### Computed densities of states near the Fermi level of crystals of space group P3m1 that contain antimony

The values of densities of states near the Fermi level shown here for 8 crystals of space group P3m1 that contain antimony come from WC calculations carried out in FLEUR MaX-R8.1. Structures were not relaxed in these runs but taken from a prior relaxation with PBEsol. Unlike the other columns, the mean atomic mass comes straight from the formula rather than from the calculations.

| crystal | DOS within 0.2 eV of the Fermi level (states/eV per atom) | mean atomic mass (u) |
|---|---|---|
| Al2BSb3 | 0.0 | 71.68 |
| Ga2SbP | 0.1 | 73.05 |
| AlBSb2 | 0.1 | 70.33 |
| AuSbTe2 | 0.3 | 143.48 |
| CuPdSnSb | 0.4 | 102.61 |
| In2SbN | 0.4 | 91.35 |
| CuPd2Sb | 0.5 | 99.54 |
| Au3Bi2Sb | 0.6 | 188.44 |

Au3Bi2Sb has the highest density of states near the Fermi level in the table, at 0.6 states/eV per atom, while Al2BSb3 has the lowest density of states near the Fermi level, at 0.0 states/eV per atom. There is a general tendency here: where the density of states near the Fermi level is higher, the mean atomic mass is usually higher as well. Comparing CuPd2Sb and AuSbTe2 shows an exception. The density of states near the Fermi level is higher for CuPd2Sb (0.5 states/eV per atom) than for AuSbTe2 (0.3 states/eV per atom). The mean atomic mass, however, is lower for CuPd2Sb (99.54 u) than for AuSbTe2 (143.48 u).